Arsenic vacancies: defect formation energy and maximum shift of a host atom

The numbers below are calculated, not measured. They give defect formation energy and maximum shift of a host atom for 11 arsenic vacancies, from PET-MAD-S 1.6 runs in UPET 0.3.1.

| crystal | crystal structure | defect | defect formation energy (eV) | max. shift of a host atom (Å) |
|---|---|---|---|---|
| Sr2AsF | P4/mmm | As vacancy, −3% biaxial strain in the (001) plane, cell of 31 atoms | 4.812 | 0.06 |
| AlGa4As5 | Cm | As vacancy (site 3 of 5), cell of 29 atoms | 3.638 | 0.52 |
| AlIn5As6 | Cm | As vacancy (site 3 of 6), cell of 35 atoms | 2.960 | 0.61 |
| GaB2As3 | Imm2 | As vacancy (3-fold site), cell of 29 atoms | 2.861 | 2.55 |
| Ga2InAs3 | Imm2 | As vacancy (next to 2 Ga and 2 In), cell of 29 atoms | 2.437 | 0.56 |
| Li2Mg3As2Se | P4/mmm | As vacancy, cell of 31 atoms | 1.833 | 0.54 |
| Cu6Hg3As4S12 | R3 | As vacancy (site 2 of 2), cell of 24 atoms | 1.652 | 0.21 |
| Tl3AsSe3 | R3m | As vacancy, cell of 27 atoms | 1.372 | 2.18 |
| As2S3 | – | As vacancy (site 3 of 4), sheet, cell of 19 atoms | 1.212 | 1.72 |
| AlInSbAs | R3m | As vacancy, cell of 27 atoms | 1.101 | 1.54 |
| In3AsN2 | P6_3mc | As vacancy, cell of 35 atoms | −0.324 | 0.41 |

The As vacancy in Sr2AsF has the smallest maximum shift of a host atom here, 0.06 Å. At the other end is the As vacancy in GaB2As3, with 2.55 Å. There is no clear trend between defect formation energy and maximum shift of a host atom in these crystals.

The energies are for neutral defects, with atoms exchanged with the pure elements.